Ionisation energy, band gap and electron affinity of films that contain silicon

The following 8 films that contain silicon are listed with their ionisation energy, band gap and electron affinity, as calculated with WC in the program Quantum ESPRESSO. Before these calculations, the structures were relaxed with a different method, PBE.

```
crystal         crystal structure                     film  ionisation energy (eV)  band gap (eV)  electron affinity (eV)
TiSiC2(11-20)                 R3m                    9.6 Å                    4.25           0.75                   3.506
NaLiSi4N6(110)                  –   9 Å, Na at the surface                    4.28           3.11                   1.174
SiGe(110)             zinc blende          4.0 Å, H-capped                    5.02           2.08                   2.941
Si3N4(0001)                P6_3/m                    7.3 Å                    5.79           1.85                   3.948
Y2Si2O7(110)                    –   11 Å, O at the surface                    6.32           4.22                   2.098
Y2Si2SeO6(110)                  –  11 Å, Se at the surface                    6.46           3.84                   2.625
Y2Si2SO6(110)                   –   11 Å, S at the surface                    6.62           4.12                   2.503
TiSiO4(100)                  Cmmm                    6.3 Å                    7.80           3.09                   4.715
```

On the whole, the crystals whose electron affinity is larger are those whose band gap is smaller. The trend does not hold everywhere. Compared with NaLiSi4N6(110), Y2Si2SO6(110) has a larger electron affinity (2.503 eV against 1.174 eV), but its band gap is larger (4.12 eV against 3.11 eV).